The table below lists the maximum atomic spin moment and density of states near the Fermi level of 8 single layers that contain sulfur, as calculated with LDA in CP2K. All structures used here were previously relaxed with PBE+D3(BJ).

\begin{tabular}{lrr}
\hline
crystal & max. spin moment of an atom (μB) & DOS within 0.2 eV of the Fermi level (states/eV per atom) \\
\hline
MnGa2S4 & 4.225 & 0.281 \\
VSn2Se3S3 & 0.703 & 0.319 \\
VSn2S6 & 1.133 & 0.435 \\
V2AsPS6 & 2.107 & 0.548 \\
VSeS & 0.854 & 0.576 \\
VCrS4 & 0.000 & 0.588 \\
VS2 & 0.794 & 0.635 \\
CoSO & 0.000 & 1.314 \\
\hline
\end{tabular}

Taken as a whole, the data suggest that a larger maximum atomic spin moment is usually accompanied by a lower density of states near the Fermi level. V2AsPS6 and VSn2Se3S3 illustrate that the relation is not strict: V2AsPS6 has the larger maximum atomic spin moment of the two (2.107 μB against 0.703 μB), yet the higher density of states near the Fermi level (0.548 states/eV per atom against 0.319 states/eV per atom).